## Results for crystals that contain tungsten, minimum optical phonon frequency, mean nearest-neighbour distance and band gap

Here are calculated values for 10 crystals that contain tungsten, covering minimum optical phonon frequency, mean nearest-neighbour distance and band gap, obtained with vdW-DF-C09 using SIESTA.

| crystal | structure | min. optical phonon at Γ (cm⁻¹) | mean nearest-neighbour distance (Å) | band gap (eV) |
|---|---|---|---|---|
| WO3 | P4/ncc | -63.11 | 1.84 | 1.0 |
| WSe2 | P6_3/mmc | 29.01 | 2.56 | 0.9 |
| WS2 | P6_3/mmc | 30.96 | 2.42 | 0.8 |
| WMoSe4 | P-6m2 | 30.13 | 2.55 | 0.8 |
| WMo3S8 | Pmm2 | 37.76 | 2.41 | 0.7 |
| WO3 | ReO3 type | -249.22 | 1.91 | 0.4 |
| RhW | WC type | 141.03 | 2.73 | 0.0 |
| VWC2 | Pmm2 | 211.98 | 2.14 | 0.0 |
| RuW | WC type | 119.31 | 2.73 | 0.0 |
| ZrHfW2Mo2 | Imm2 | 131.54 | 2.82 | 0.0 |

On the whole, a larger band gap goes along with a lower minimum optical phonon frequency in this set. This does not hold for WS2 and WO3 (ReO3 type): the band gap of WS2 is larger (0.8 eV compared with 0.4 eV), but its minimum optical phonon frequency is higher, 30.96 cm⁻¹ against -249.22 cm⁻¹. VWC2 has the highest minimum optical phonon frequency in the table at 211.98 cm⁻¹, while WO3 (ReO3 type) has the lowest at -249.22 cm⁻¹. The phonon frequencies are given with a sign convention in which imaginary values appear as negative numbers. If you see one, the structure is not stable in the form shown.